### Crystals of two elements: band gap and shortest interatomic distance

Listed here are 6 crystals of two elements together with their band gap and shortest interatomic distance, each value having been calculated at the PBE level in the unnamed plane-wave code.

| crystal | band gap (eV) | shortest distance (Å) |
|---|---|---|
| MgO (rock salt) | 4.46 | 2.127 |
| Cs2O2 (Immm) | 1.67 | 1.508 |
| TeO2 (fluorite) | 0.82 | 2.332 |
| CoSi2 (Fm-3m) | 0.00 | 2.321 |
| WGe (rock salt) | 0.00 | 2.578 |
| NiSb (NiAs type) | 0.00 | 2.576 |

Averaged over the 3 crystals that contain oxygen, the band gap is 2.32 eV. For the remaining crystals the average is 0.00 eV. As a rule, those crystals whose band gap is larger have a shortest interatomic distance that is smaller. An exception is MgO compared with Cs2O2. Its band gap is larger: 4.46 eV versus 1.67 eV. Its shortest interatomic distance is larger: 2.127 Å versus 1.508 Å.

Measured band gaps are usually larger than those obtained with PBE.